In the table below are the density and volume per atom of 14 crystals of two elements. These values were not taken from elsewhere but calculated by us with r2SCAN+D3(BJ) in VASP 6.6.1. No calculation stands behind the mean atomic mass, which we obtained from the formula of each crystal.

```
crystal	structure	density (g/cm³)	volume per atom (Å³)	mean atomic mass (u)
HfSb2	P4/nmm	9.8	23.76	140.67
InAs	zinc blende	5.6	28.08	94.87
YSe	rock salt	5.8	23.92	83.94
TaCo3	Cu3Au type	12.7	11.71	89.44
BiC	rock salt	11.1	16.46	110.50
MoSe2	P6_3/mmc	6.9	20.48	84.63
KBr	rock salt	2.8	35.22	59.50
BaNa	CsCl type	2.5	52.74	80.16
PtSe	zinc blende	10.3	22.15	137.03
RbSi2	P4/mmm	2.1	37.18	47.21
Y2Ge3	P-6m2	5.7	23.15	79.14
RbCl	rock salt	2.9	35.09	60.46
ZnAu	CsCl type	14.2	15.29	131.18
PtB	rock salt	15.0	11.40	102.95
```

- The largest volume per atom in the table belongs to BaNa (52.74 Å³), and the smallest to PtB (11.40 Å³).
- Looking across the table, the density and the volume per atom mostly move in opposite directions, so that a higher density usually comes with a smaller volume per atom.
- Against this trend, HfSb2 combines a higher density than MoSe2 (9.8 g/cm³ versus 6.9 g/cm³) with a volume per atom that is larger (23.76 Å³ versus 20.48 Å³).
- That HfSb2 is denser than MoSe2 even though each of its atoms occupies more volume follows from the mean atomic mass, 140.67 u for HfSb2 against 84.63 u for MoSe2. With density given by mass over volume per atom, the heavier atoms of HfSb2 settle the comparison.